We calculated the outward shift of the neighbours, maximum shift of a host atom and defect formation energy of 10 point defects in crystals that contain tellurium with r2SCAN. The calculations were run in the unnamed code, and the results are collected in the table below.

```
crystal      crystal structure                                                       defect  mean outward shift of neighbours (Å)  max. shift of a host atom (Å)  defect formation energy (eV)
MgZnCdTe3                 P3m1                          Zn-on-Cd antisite, cell of 24 atoms                                 -0.14                            0.2                          0.02
Sb3Te2                    R-3m                          Sb-on-Te antisite, cell of 65 atoms                                 -0.04                            0.1                          0.74
ZrHfTeS3                     –                          Zr vacancy, sheet, cell of 35 atoms                                  0.15                            0.5                          6.46
MgPbTeSe                   R3m                          Te-on-Pb antisite, cell of 28 atoms                                  0.05                            0.5                          2.15
YSiTe3                       –                   Si-on-Te antisite, sheet, cell of 40 atoms                                 -0.03                            0.1                          3.38
SiBiTe3                      –                   Si-on-Bi antisite, sheet, cell of 30 atoms                                 -0.26                            0.3                          1.57
MgAg2GeTe4               I-42m                          Ge-on-Mg antisite, cell of 32 atoms                                  0.00                            0.0                          2.56
Mg2Cd2Te3Se               Pmmm  Se-on-Te antisite (next to 2 Cd and 4 Mg), cell of 32 atoms                                 -0.15                            0.4                         -0.51
Zn2BeTeSe2                P3m1                          Zn-on-Te antisite, cell of 24 atoms                                  0.08                            0.2                          4.50
Zn5Te3S2                   R3m                   Zn vacancy (site 2 of 5), cell of 29 atoms                                 -0.21                            0.2                          2.16
```

The outward shift of the neighbours ranges from -0.26 Å for the Si-on-Bi antisite in SiBiTe3 to 0.15 Å for the Zr vacancy in ZrHfTeS3. As a rule, crystals with a larger outward shift of the neighbours also have a higher defect formation energy, though the tendency is not strict. One exception is the Sb-on-Te antisite in Sb3Te2. Its outward shift of the neighbours is larger than that of the Zn vacancy in Zn5Te3S2 (-0.04 Å against -0.21 Å), yet its defect formation energy is lower (0.74 eV against 2.16 eV). These energies describe neutral defects, where atoms are exchanged with the pure elements.